Nitrogen vacancies: defect formation energy and maximum gap near the Fermi level

Below are the defect formation energy and maximum gap near the Fermi level of 15 nitrogen vacancies. All values come from calculations with PBEsol in ABINIT.

<table>
<tr><th>crystal</th><th>crystal structure</th><th>defect</th><th>defect formation energy (eV)</th><th>max. gap near the Fermi level (eV)</th></tr>
<tr><td>GaAlN2</td><td>P-4m2</td><td>N vacancy, cell of 31 atoms</td><td>4.84</td><td>2.413</td></tr>
<tr><td>Si3N4</td><td>I-43d</td><td>N vacancy, cell of 27 atoms</td><td>5.46</td><td>1.847</td></tr>
<tr><td>Al2GaN3</td><td>P3m1</td><td>N vacancy (next to 1 Al and 3 Ga), cell of 23 atoms</td><td>3.81</td><td>1.704</td></tr>
<tr><td>ScInN2</td><td>R-3m</td><td>N vacancy, +1.6% biaxial strain in the (0001) plane, cell of 27 atoms</td><td>2.87</td><td>1.500</td></tr>
<tr><td>Si3Ge3N8</td><td>Pm</td><td>N vacancy (site 4 of 8), cell of 27 atoms</td><td>4.55</td><td>1.320</td></tr>
<tr><td>Sc5Al3N8</td><td>P-6m2</td><td>N vacancy (site 4 of 5), cell of 47 atoms</td><td>3.67</td><td>0.948</td></tr>
<tr><td>Ge2SiN4</td><td>Cc</td><td>N vacancy (site 2 of 4), cell of 27 atoms</td><td>3.49</td><td>0.934</td></tr>
<tr><td>Sc3AlIn3N7</td><td>Cm</td><td>N vacancy (next to 2 Al, 3 In and 1 Sc), cell of 27 atoms</td><td>2.49</td><td>0.688</td></tr>
<tr><td>Sc5InN6</td><td>P2/m</td><td>N vacancy (site 4 of 4), cell of 23 atoms</td><td>4.02</td><td>0.477</td></tr>
<tr><td>Sc5Al2N7</td><td>C2/m</td><td>N vacancy (site 2 of 4), cell of 41 atoms</td><td>3.37</td><td>0.475</td></tr>
<tr><td>GaInN2</td><td>P3m1</td><td>N vacancy (site 3 of 6), cell of 35 atoms</td><td>3.29</td><td>0.445</td></tr>
<tr><td>Sc3InN4</td><td>R-3m</td><td>N vacancy (next to 3 In and 3 Sc), cell of 31 atoms</td><td>2.07</td><td>0.425</td></tr>
<tr><td>GaIn2N3</td><td>P3m1</td><td>N vacancy (site 5 of 6), cell of 35 atoms</td><td>1.42</td><td>0.388</td></tr>
<tr><td>Y2Sc3AlN6</td><td>Cm</td><td>N vacancy (next to 1 Sc and 4 Y), cell of 35 atoms</td><td>3.16</td><td>0.386</td></tr>
<tr><td>B2PN</td><td>R3m</td><td>N vacancy, cell of 51 atoms</td><td>2.07</td><td>0.336</td></tr>
</table>

The highest defect formation energy in the table belongs to the N vacancy in Si3N4 (5.46 eV), the lowest to the N vacancy in GaIn2N3 (1.42 eV). Taken over the whole table, a larger maximum gap near the Fermi level is mostly found together with a higher defect formation energy.

Compare the N vacancy in Sc5InN6 and the N vacancy in ScInN2. Although the defect formation energy of the N vacancy in Sc5InN6 is higher (4.02 eV against 2.87 eV), its maximum gap near the Fermi level (0.477 eV) is smaller than the 1.500 eV of the N vacancy in ScInN2. Averaged over the 3 crystals that contain silicon, the defect formation energy comes to 4.50 eV. For the others the mean is 3.09 eV. All defects are taken as neutral, with energies referred to atoms exchanged with the pure elements.